## Calculated surface energy and mean nearest-neighbour distance of films with (110) faces

For 6 films with (110) faces, the table gives the surface energy and mean nearest-neighbour distance as we calculate them with PET-OMat-S, using UPET.

| crystal | crystal structure | film | surface energy (J/m²) | mean nearest-neighbour distance (Å) |
|---|---|---|---|---|
| CuCl(110) | zinc blende | 5.6 Å | 0.0 | 2.2543 |
| MnFe2Co(110) | P4/mmm | 5.9 Å | 2.5 | 2.4074 |
| NiSiAs(110) | half-Heusler | 9.9 Å | 0.7 | 2.3807 |
| Mn3Ga(110) | Fm-3m | 6.0 Å | 1.7 | 2.4757 |
| GeSe2(110) | I-42d | 6.4 Å | 0.4 | 2.3074 |
| Ta8Co(110) | I4/mmm | 20.3 Å | 2.4 | 2.7715 |

The mean nearest-neighbour distance tends to rise with the surface energy: where the surface energy is higher, the mean nearest-neighbour distance is mostly larger too. MnFe2Co(110) and Mn3Ga(110) go against this tendency: MnFe2Co(110) has the higher surface energy (2.5 J/m² against 1.7 J/m²), yet its mean nearest-neighbour distance is smaller, 2.4074 Å against 2.4757 Å. The surface energy ranges from 0.0 J/m² for CuCl(110) to 2.5 J/m² for MnFe2Co(110).